# Calculated ionisation energy, mean nearest-neighbour distance, surface energy and minimum direct gap of films that contain phosphorus

The table below lists the ionisation energy, mean nearest-neighbour distance, surface energy and minimum direct gap of 13 films that contain phosphorus, all calculated with PBEsol in VASP.

| crystal | crystal structure | film | ionisation energy (eV) | mean nearest-neighbour distance (Å) | surface energy (J/m²) | minimum direct gap (eV) |
|---|---|---|---|---|---|---|
| AlBPN(010) | Cm | 6.1 Å | 5.0 | 1.714 | 0.812 | 1.2 |
| AlGa2P2N(11-20) | P3m1 | 7.3 Å | 5.5 | 2.115 | 0.602 | 1.4 |
| AlGaInP3(010) | Imm2 | 4.0 Å | 5.5 | 2.329 | 0.681 | 1.6 |
| Ga3As2P(100) | Pmn2_1 | 4.0 Å | 5.3 | 2.347 | 0.597 | 1.8 |
| AlGa2InP4(010) | Cm | 7.8 Å | 5.5 | 2.349 | 0.723 | 1.8 |
| Al3In2As2P3(11-20) | R3m | 4.0 Å | 5.6 | 2.368 | 0.631 | 2.0 |
| Al2AsP(11-20) | P3m1 | 15.7 Å | 5.4 | 2.375 | 0.789 | 1.6 |
| AlInP2(110) | I-42d | 6.0 Å | 5.5 | 2.384 | 0.886 | 0.7 |
| Al5As4P(010) | Cm | 8.0 Å | 5.5 | 2.401 | 0.827 | 1.3 |
| Ga4Sb2AsP(010) | Cm | 10.3 Å | 4.8 | 2.442 | 0.595 | 0.7 |
| Ga3In2As4P(100) | I-4m2 | 6.1 Å | 4.9 | 2.488 | 0.692 | 0.7 |
| SrIn2P2(11-20) | P6_3/mmc | 8.2 Å | 3.7 | 2.596 | 0.810 | 0.6 |
| AlIn2Sb2P(11-20) | P3m1 | 6.5 Å | 5.0 | 2.606 | 0.429 | 0.4 |

A higher ionisation energy mostly comes with a larger minimum direct gap. The trend does not hold for AlInP2(110) and Ga3As2P(100). With 5.5 eV against 5.3 eV, AlInP2(110) is the one whose ionisation energy is higher, but its minimum direct gap is smaller (0.7 eV against 1.8 eV). Of all the crystals here, Al3In2As2P3(11-20) has the largest minimum direct gap (2.0 eV) and AlIn2Sb2P(11-20) the smallest (0.4 eV).